Below you find the degree of spin polarisation near the Fermi level, formation energy, band gap and net spin moment per atom of 6 crystals that contain oxygen. None of these values were measured. They were calculated with PBE in GPAW 26.7.0.

```
crystal,degree of spin polarisation (%),formation energy (eV/atom),band gap (eV),net moment per atom (μB)
Ba2CaOsO6 (Fm-3m),84.1,-2.275,0.00,0.20
NaLaRu2O6 (P4/mmm),11.4,-1.661,0.00,0.10
YTiO3 (R-3c),88.4,-3.129,0.00,0.20
Fe4S3O3 (R32),2.4,-0.623,0.00,1.01
NbMoO4 (I-4m2),53.9,-2.095,0.00,0.45
LaNi2BO6 (R32),49.5,-1.484,0.00,0.20
```

There is a tendency in the table. Crystals with a higher degree of spin polarisation near the Fermi level generally show a lower formation energy. It holds for most crystals, but not necessarily for all. Not every crystal follows this trend. Compare LaNi2BO6 with NaLaRu2O6. LaNi2BO6 has the higher degree of spin polarisation near the Fermi level of the two, 49.5 % against 11.4 %. Yet its formation energy is higher, -1.484 eV/atom against -1.661 eV/atom. Let us start with the formation energy. Fe4S3O3 has the highest formation energy in the table, at -0.623 eV/atom. YTiO3 has the lowest, at -3.129 eV/atom.